**Crystals with the spinel structure: isotopically pure lattice thermal conductivity at 300 K and lattice parameter a**

The isotopically pure lattice thermal conductivity at 300 K and lattice parameter a of 13 crystals with the spinel structure were calculated with PET-MAD-S 1.6, using UPET, and are collected in the table.

| crystal | lattice thermal conductivity at 300 K, single isotopes (W/(m K)) | a (Å) |
|---|---|---|
| Mg2SiO4 | 30.68 | 8.061 |
| MgAl2O4 | 33.71 | 8.077 |
| Mg2GeO4 | 33.78 | 8.248 |
| MgGa2O4 | 20.79 | 8.343 |
| MgRh2O4 | 52.74 | 8.547 |
| MgIn2O4 | 24.70 | 8.938 |
| In2CdO4 | 12.76 | 9.193 |
| CaIn2O4 | 14.16 | 9.272 |
| MgAl2S4 | 9.85 | 10.194 |
| ZnIn2S4 | 6.35 | 10.633 |
| MgAl2Se4 | 7.53 | 10.753 |
| MgIn2S4 | 6.45 | 10.796 |
| In2CdS4 | 4.44 | 10.906 |

The isotopically pure lattice thermal conductivity at 300 K ranges from 4.44 W/(m K) for In2CdS4 to 52.74 W/(m K) for MgRh2O4. On the whole, the lattice parameter a is smaller where the isotopically pure lattice thermal conductivity at 300 K is higher. Compare MgRh2O4 with Mg2SiO4: the isotopically pure lattice thermal conductivity at 300 K is 52.74 W/(m K) and 30.68 W/(m K) respectively, so MgRh2O4 has the higher isotopically pure lattice thermal conductivity at 300 K, yet its lattice parameter a is larger (8.547 Å against 8.061 Å).